Results for crystals of space group P1: band gaps

Listed in the table are the band gaps of 9 crystals of space group P1, computed with LAK using the VASP code. The structures themselves come from an earlier relaxation with PBE, not from the method used for the properties. The column with the mean atomic mass follows from the formula alone, not from the calculations.

| crystal | mean atomic mass (u) | band gap (eV) |
|---|---|---|
| Pd4AsP3Br4 | 76.09 | 0.185 |
| GaInAs2 | 83.60 | 0.538 |
| AlGa2InSb4 | 96.04 | 0.560 |
| Ga6AsP4N | 52.60 | 0.822 |
| Al2CuAgSe2S2 | 55.93 | 2.030 |
| SiGe3C2S2O2 | 36.61 | 2.370 |
| ZrTi3O8 | 30.23 | 2.829 |
| TiSi2GeN4O2 | 26.47 | 3.230 |
| ZrSi2GeN4O2 | 30.80 | 3.911 |

- If you sort the table by mean atomic mass, you will find that a higher mean atomic mass generally means a smaller band gap.
- Look at AlGa2InSb4 and Pd4AsP3Br4 to see that the rule is not strict: AlGa2InSb4 has a higher mean atomic mass (96.04 u against 76.09 u), but a larger band gap (0.560 eV against 0.185 eV).
- Of all the crystals in the table, ZrSi2GeN4O2 has the largest band gap, at 3.911 eV, and Pd4AsP3Br4 the smallest band gap, at 0.185 eV.
- Averaged over the 4 crystals that contain oxygen, the band gap is 3.085 eV. For the remaining crystals the average is 0.827 eV.

Whether all of these crystals can be made is not something these calculations can answer. Some of them exist only on paper.